In the following table you will find 10 point defects in crystals that contain nitrogen together with their change in volume per atom and distance to the site's neighbours. All of these numbers were calculated with MACE-MPA-0 in MACE.

```
crystal	crystal structure	defect	change in volume (%)	mean distance to neighbours (Å)
Al5InN6	P3m1	Mg-doped, cell of 48 atoms	-1.2	2.040
Ca3AuN	Pm-3m	14.3% C	1.5	2.469
Zr2N	P4_2/mnm	Se-doped, cell of 24 atoms	5.4	2.525
NbN	WC type	Y-doped, cell of 36 atoms	1.6	2.326
HfTi2N3	I4/mmm	Nb-doped, cell of 30 atoms	-0.7	2.202
TaN	WC type	Nb-doped, −2.4% biaxial strain in the (0001) plane, cell of 36 atoms	0.0	2.221
Zr5HfN6	P-6m2	16.7% B	3.3	2.370
NbMoN2	P-6m2	Ti-doped, cell of 36 atoms	0.1	2.199
YScAlInN4	Cm	C-doped, cell of 32 atoms	2.0	2.330
AlInBN3	Cm	5.56% Si	8.2	2.459
```

On the whole, the change in volume per atom is larger where the distance to the site's neighbours is larger, though not in every case. The tendency does not hold for Ca3AuN with 14.3% C and Zr5HfN6 with 16.7% B. The distance to the site's neighbours of Ca3AuN with 14.3% C is 2.469 Å and that of Zr5HfN6 with 16.7% B is 2.370 Å, but the change in volume per atom of Ca3AuN with 14.3% C, 1.5 %, is smaller than the 3.3 % of Zr5HfN6 with 16.7% B. I find the largest change in volume per atom for AlInBN3 with 5.56% Si, 8.2 %, and the smallest for Mg-doped Al5InN6, -1.2 %.